Calculated Fermi velocity, density of states near the Fermi level, degree of spin polarisation near the Fermi level and maximum atomic spin moment of crystals with the Heusler structure

Calculations with PW91 in PySCF supply the Fermi velocity, density of states near the Fermi level, degree of spin polarisation near the Fermi level and maximum atomic spin moment of the 6 crystals with the Heusler structure gathered in the following table. The crystal structures had been relaxed with PBE before these calculations.

```
crystal  mean Fermi velocity (×10⁵ m/s)  DOS within 0.2 eV of the Fermi level (states/eV per atom)  degree of spin polarisation (%)  max. spin moment of an atom (μB)
MnCo2Si                            5.08                                                        0.3                              100                               3.3
MnFe2Si                            1.34                                                        1.0                               98                               2.8
LiNdHg2                            1.00                                                        4.0                               77                               3.8
LiSmHg2                            1.36                                                        3.0                               71                               6.1
MnNi2Si                            4.18                                                        0.6                               28                               3.6
LiErHg2                            6.51                                                        0.6                               10                               3.1
```

Between LiNdHg2 and LiErHg2 lies the full spread in Fermi velocity, from 1.00 ×10⁵ m/s to 6.51 ×10⁵ m/s. As a rule, the Fermi velocity tends to be lower where the density of states near the Fermi level is higher. An exception appears with LiSmHg2 and MnFe2Si. Although LiSmHg2 has the higher density of states near the Fermi level (3.0 states/eV per atom against 1.0 states/eV per atom), its Fermi velocity of 1.36 ×10⁵ m/s is higher than the 1.34 ×10⁵ m/s of MnFe2Si.